**Crystals with the cubic perovskite structure, calculated Young's modulus, minimum direct gap, lattice parameter a and Debye temperature**

Values of Young's modulus, minimum direct gap, lattice parameter a and Debye temperature for 8 crystals with the cubic perovskite structure are given below. They were calculated with CP2K at the optB88-vdW level.

```
crystal  Young's modulus (GPa)  minimum direct gap (eV)  a (Å)  elastic Debye temperature (K)
SrSnO3                     223                    1.487  4.120                            530
BaTiO3                     274                    1.861  4.030                            606
SrTiO3                     280                    2.179  3.934                            682
MgSnO3                     188                    1.747  4.033                            547
HfPbO3                     239                    2.534  4.136                            416
CaTiO3                     269                    2.340  3.876                            767
PbZrO3                     211                    2.463  4.187                            439
CaSnO3                     213                    2.071  4.070                            568
```

Crystals with a larger lattice parameter a mostly have a lower Debye temperature. PbZrO3 and HfPbO3 go against this tendency. PbZrO3 has the larger lattice parameter a of the two (4.187 Å against 4.136 Å). Yet its Debye temperature is higher: 439 K against 416 K. The mean Debye temperature is 685 K for crystals that contain titanium, of which there are 3. For the rest it is 500 K.